Films with (0001) faces: ionisation energy, band gap and electron affinity

Using VASP with r2SCAN, we computed the ionisation energy, band gap and electron affinity of 7 films with (0001) faces. The table gives the values. Before these calculations, all structures had already been relaxed with PBEsol.

```
crystal      crystal structure                     film  ionisation energy (eV)  band gap (eV)  electron affinity (eV)
In2O3(0001)               R-3c                   14.6 Å                     6.6           1.78                    4.85
GdCl3(0001)             P6_3/m                    8.1 Å                     8.5           4.05                    4.44
Sn(0001)              P6_3/mmc          7.6 Å, H-capped                     4.7           0.43                    4.29
Sc2O3(0001)               R-3c                    9.4 Å                     8.5           4.65                    3.81
Gd2O3(0001)              P-3m1                    5.8 Å                     6.1           3.82                    2.33
Na3Sb(0001)           P6_3/mmc                   18.9 Å                     2.9           1.04                    1.87
Al2O3(0001)                  –  13 Å, Al at the surface                     6.9           5.69                    1.23
```

In most cases, the crystals with the larger band gap also showed the higher ionisation energy. An exception to this was found in Al2O3(0001) compared with GdCl3(0001): 5.69 eV against 4.05 eV for the band gap, which is larger for Al2O3(0001), but 6.9 eV against 8.5 eV for the ionisation energy, which is lower for Al2O3(0001). Al2O3(0001) came out with the largest band gap, 5.69 eV, while Sn(0001) had the smallest band gap, 0.43 eV. Averaged over the 4 crystals that contain oxygen, the band gap was 3.99 eV. For the remaining crystals the mean was 1.84 eV.